# Calculated change in volume per atom and distance to the site's neighbours for point defects in crystals that contain indium

Here we have 13 point defects in crystals that contain indium, and for each one the table lists the change in volume per atom and distance to the site's neighbours, which we calculated with MACE-MPA-0 in MACE.

```
crystal      crystal structure                      defect  change in volume (%)  mean distance to neighbours (Å)
TiInF4                   P-43m  Hg-doped, cell of 24 atoms                 19.22                           3.6749
In2S3                     R-3c   I-doped, cell of 30 atoms                  4.63                           3.2219
AlInP2                     R3m  Sn-doped, cell of 28 atoms                  2.48                           2.6922
In4As2PN                    Cm  Ge-doped, cell of 32 atoms                  3.67                           2.6663
AlInSbAs                  P3m1  Ga-doped, cell of 36 atoms                  0.03                           2.6328
Al3In2AsP4                 R3m  Sn-doped, cell of 40 atoms                 −0.14                           2.5545
Al2Ga2InAs5                R3m                      20% Ge                  2.21                           2.5423
AlInAsP                   P3m1  Si-doped, cell of 36 atoms                  0.07                           2.5029
AlIn2N3                   P3m1   O-doped, cell of 36 atoms                  0.30                           2.2372
TaInO4                    P2/c                    12.5% Zn                 −0.52                           2.1779
LiInO                   P4/mmm                    12.5% Co                  1.04                           2.0381
CuInS2                   I-42d   C-doped, cell of 32 atoms                 −2.92                           2.0338
InGaZnO4                   R3m  Si-doped, cell of 28 atoms                 −1.35                           1.7735
```

The distance to the site's neighbours spans from 1.7735 Å for Si-doped InGaZnO4 up to 3.6749 Å for Hg-doped TiInF4. Now compare distance to the site's neighbours with change in volume per atom: crystals with a larger distance to the site's neighbours mostly have a larger change in volume per atom too.

Against the trend, Sn-doped Al3In2AsP4 has a larger distance to the site's neighbours than LiInO with 12.5% Co, 2.5545 Å against 2.0381 Å, and a change in volume per atom that is smaller, −0.14 % against 1.04 %. Likewise for Ga-doped AlInSbAs and Al2Ga2InAs5 with 20% Ge: Ga-doped AlInSbAs comes with the larger distance to the site's neighbours (2.6328 Å versus 2.5423 Å), and still the change in volume per atom of Ga-doped AlInSbAs is smaller than that of Al2Ga2InAs5 with 20% Ge, 0.03 % as opposed to 2.21 %. For the distance to the site's neighbours, the 3 crystals that contain oxygen give a mean of 1.9965 Å, and all the others a mean of 2.6759 Å.